Defect formation energy, outward shift of the neighbours and maximum shift of a host atom for a set of platinum vacancies

Below are defect formation energy, outward shift of the neighbours and maximum shift of a host atom for 12 platinum vacancies. These are calculated values, obtained with PET-MAD-S 1.6 in UPET 0.3.1.

| crystal | crystal structure | defect | defect formation energy (eV) | mean outward shift of neighbours (Å) | max. shift of a host atom (Å) |
|---|---|---|---|---|---|
| FePtSi4 | R-3m | Pt vacancy, cell of 23 atoms | 3.5 | -0.12 | 0.194 |
| TiPtGe | half-Heusler | Pt vacancy, cell of 23 atoms | 3.5 | -0.16 | 0.269 |
| HfPtSi2 | Pmn2_1 | Pt vacancy, cell of 31 atoms | 2.2 | -0.04 | 0.135 |
| PtIrSiGe | Pmc2_1 | Pt vacancy, cell of 31 atoms | 2.0 | -0.05 | 0.254 |
| YGa3Pt | I-4m2 | Pt vacancy, cell of 24 atoms | 1.9 | -0.18 | 0.183 |
| PdPtGe2 | Pmn2_1 | Pt vacancy, cell of 31 atoms | 1.7 | -0.07 | 0.160 |
| Pt2Rh | CdI2 type | Pt vacancy, +1.5% biaxial strain in the (0001) plane, cell of 26 atoms | 1.2 | -0.07 | 0.098 |
| PdPt | P4/mmm | Pt vacancy, −0.5% biaxial strain in the (001) plane, cell of 31 atoms | 1.1 | -0.04 | 0.056 |
| AlAuPt10P2 | Pmmm | Pt vacancy (12-fold site), cell of 27 atoms | 1.1 | -0.05 | 0.170 |
| PtS | P4_2/mmc | Pt vacancy, −0.75% biaxial strain in the (001) plane, cell of 31 atoms | 1.0 | -0.04 | 0.096 |
| PdPtTe4 | P2_1/c | Pt vacancy, cell of 23 atoms | 0.4 | 0.01 | 0.100 |
| Pt2Si | P-62m | Pt vacancy (11-fold site), cell of 26 atoms | 0.3 | 0.03 | 0.449 |

Averaged over the 3 crystals that contain germanium, the defect formation energy is 2.4 eV. Over the remaining crystals it is 1.4 eV. Where the outward shift of the neighbours is larger, the defect formation energy is mostly lower.

Compare the Pt vacancy in HfPtSi2 with the Pt vacancy in Pt2Rh. The outward shift of the neighbours is -0.04 Å for the Pt vacancy in HfPtSi2 and -0.07 Å for the Pt vacancy in Pt2Rh. The defect formation energy is 2.2 eV for the Pt vacancy in HfPtSi2 and 1.2 eV for the Pt vacancy in Pt2Rh, so the Pt vacancy in HfPtSi2 has the higher defect formation energy despite its larger outward shift of the neighbours. Another case is the Pt vacancy in FePtSi4 compared with the Pt vacancy in YGa3Pt. The Pt vacancy in FePtSi4 has the larger outward shift of the neighbours of the two, -0.12 Å, while the Pt vacancy in YGa3Pt has -0.18 Å. However, the defect formation energy of the Pt vacancy in FePtSi4 is 3.5 eV, which is higher than the value for the Pt vacancy in YGa3Pt, 1.9 eV.

The energies below are for neutral defects, with atoms exchanged with the pure elements.